**Results for crystals that contain tellurium: transverse speed of sound, density and Young's modulus**

We start with 16 crystals that contain tellurium. Their transverse speed of sound, density and Young's modulus were calculated with PBEsol in CP2K 2026.2, and the table shows the results.

```
crystal       structure  transverse speed of sound (km/s)  density (g/cm³)  Young's modulus (GPa)
Zn4TeSeS2          P3m1                             2.383             4.92                  73.33
LiInTeO            Pmm2                             1.387             5.17                  27.32
Ge4TeSe3            R3m                             2.254             5.67                  71.32
Ge6Te2Se3S         C2/m                             2.777             5.70                 106.14
GeTe          NiAs type                             2.198             6.07                  73.81
CdTe2              Pa-3                             1.483             6.66                  39.71
HgCdTe2             R3m                             1.414             6.68                  36.01
HgZnTe2             R3m                             1.583             6.76                  45.05
CdTe          rock salt                             1.756             7.23                  59.00
SnPb3TeSe3           Cm                             1.784             7.55                  60.68
SnPb3Te4           Cmmm                             1.898             7.56                  67.40
HgTe        zinc blende                             1.359             7.65                  38.26
Pb4TeSeS2          Pmmm                             1.923             7.68                  71.87
Bi2SbTe3          P-3m1                             1.428             7.83                  43.31
FeTe2              Pnnm                             3.170             8.10                 194.62
PdTe2              Pa-3                             1.931             8.16                  80.21
```

The Young's modulus follows the transverse speed of sound fairly well here. In most pairs of crystals, the one with the higher transverse speed of sound also has the higher Young's modulus. Look at Zn4TeSeS2 and PdTe2 to see that the rule is not strict: Zn4TeSeS2 has a higher transverse speed of sound (2.383 km/s against 1.931 km/s), but a lower Young's modulus (73.33 GPa against 80.21 GPa).

The transverse speed of sound is highest for FeTe2 (3.170 km/s) and lowest for HgTe (1.359 km/s). If we separate out the 3 crystals that contain germanium, their transverse speed of sound averages 2.410 km/s, against 1.808 km/s for the others.